## Data on crystals of three elements: density and mean nearest-neighbour distance

This table collects calculated density and mean nearest-neighbour distance for 11 crystals of three elements, obtained with AM05 as implemented in VASP. Mean atomic masses were obtained from the formulas, not from the calculations.

```
crystal  structure  density (g/cm³)  mean nearest-neighbour distance (Å)  mean atomic mass (u)
TaNbMo        P3m1            12.29                               2.7513                   123
AlInSe2     P4/mmm             5.56                               2.8092                    75
TaNbC2      P4/mmm            11.32                               2.2186                    74
MgInNi2    Heusler             7.51                               2.6410                    64
BaFe2S4       I4/m             4.57                               2.2631                    54
Nb3CN2      P6_322             8.22                               2.2110                    53
Ga2PN         P3m1             4.93                               2.0632                    46
TaVO5         I4mm             4.34                               1.8036                    45
HfSi2N4        R3m             6.88                               1.8660                    42
TiGeO3        P4mm             4.44                               1.9031                    34
B2PN           R3m             3.18                               1.6824                    17
```

Of all entries, AlInSe2 has the largest mean nearest-neighbour distance (2.8092 Å) and B2PN the smallest (1.6824 Å). On the whole, the mean nearest-neighbour distance follows the mean atomic mass, with a higher mean atomic mass usually accompanied by a larger mean nearest-neighbour distance. For TaVO5 and TiGeO3, the tendency is reversed. Although TaVO5 has the higher mean atomic mass (45 u against 34 u), its mean nearest-neighbour distance of 1.8036 Å is smaller than that of TiGeO3, 1.9031 Å.